### Results for point defects in crystals that contain gold: distance to the site's neighbours and change in volume per atom

The table below lists the distance to the site's neighbours and change in volume per atom of 12 point defects in crystals that contain gold, which I calculated with PBEsol in VASP.

| crystal | crystal structure | defect | mean distance to neighbours (Å) | change in volume (%) |
|---|---|---|---|---|
| Ca2AuAs | Immm | 25% Na, −3% biaxial strain in the (110) plane | 3.24 | -1.644 |
| LaAuSn | P6_3mc | 16.7% Li, +1.2% biaxial strain in the (0001) plane | 3.05 | -0.045 |
| In3Ag12Au | Pmmm | 8.33% Cd | 2.94 | 1.175 |
| InAu2Bi | P-6m2 | 12.5% Ag | 2.88 | -0.802 |
| Ag3Au | P-6m2 | 25% Pt | 2.86 | -0.842 |
| TiAu4 | I4/m | Ag-doped, cell of 30 atoms | 2.86 | -0.060 |
| CuAuSn2 | P3m1 | 16.7% Bi | 2.83 | 2.418 |
| AuPd | R-3m | Ag-doped, cell of 32 atoms | 2.81 | -0.111 |
| AuSn | NiAs type | 6.25% Ti | 2.75 | -1.087 |
| CaAl9CoAu | P-6m2 | Si-doped, cell of 24 atoms | 2.74 | -0.747 |
| Hf2CoAuSn2 | R3m | Fe-doped, cell of 24 atoms | 2.61 | 0.361 |
| Cs4Au7Sn2 | R-3m | Al-doped, cell of 26 atoms | 2.58 | -1.897 |

If there is a connection between distance to the site's neighbours and change in volume per atom in these crystals, the table does not show it clearly. The distance to the site's neighbours ranges from 2.58 Å for Al-doped Cs4Au7Sn2 up to 3.24 Å for Ca2AuAs with 25% Na.